The density and mean nearest-neighbour distance in this table belong to 18 crystals that contain indium and result from calculations with r2SCAN in the unnamed plane-wave code. The column with the mean atomic mass follows from the formula and does not depend on the calculations.

```
crystal         structure  density (g/cm³)  mean atomic mass (u)  mean nearest-neighbour distance (Å)
In2Au           CdI2 type            10.04                   142                                 2.83
In3As2P              Imm2             5.28                    88                                 2.59
Al2Ga3InSb6            Cm             5.10                    92                                 2.67
Al2In2P3N            P3m1             3.96                    49                                 2.31
InNiCu               P3m1             8.83                    79                                 2.54
AlIn4Sb3P2            R3m             5.03                    91                                 2.63
InAuPd2            P4/mmm            13.10                   131                                 2.84
Li3In2CoO6           C2/m             5.62                    34                                 2.02
GaInAsN            Pmc2_1             6.08                    68                                 2.14
AlGa2In3P6             C2             4.21                    58                                 2.43
InAu2Bi             P-6m2            12.38                   179                                 2.83
InWO4                Cmmm             8.34                    60                                 1.98
GaIn3Sb4              R3m             5.56                   113                                 2.77
GdLuIn2           Heusler             8.99                   140                                 3.23
Mg2InTl             F-43m             6.15                    92                                 3.18
ZnGaIn3CdO8           R3m             6.72                    51                                 2.06
AlGaInB5N8             Pm             4.73                    24                                 1.62
Al4Ga2In2As5N3         Pm             4.97                    56                                 2.13
```

In general, a higher mean atomic mass goes with a larger mean nearest-neighbour distance in this table. The tendency breaks for InWO4 and Al2In2P3N. With 60 u against 49 u, the mean atomic mass of InWO4 is higher, yet its mean nearest-neighbour distance (1.98 Å) is smaller than that of Al2In2P3N (2.31 Å). These calculations do not tell us whether all of these crystals can be made. Some of them exist only on paper.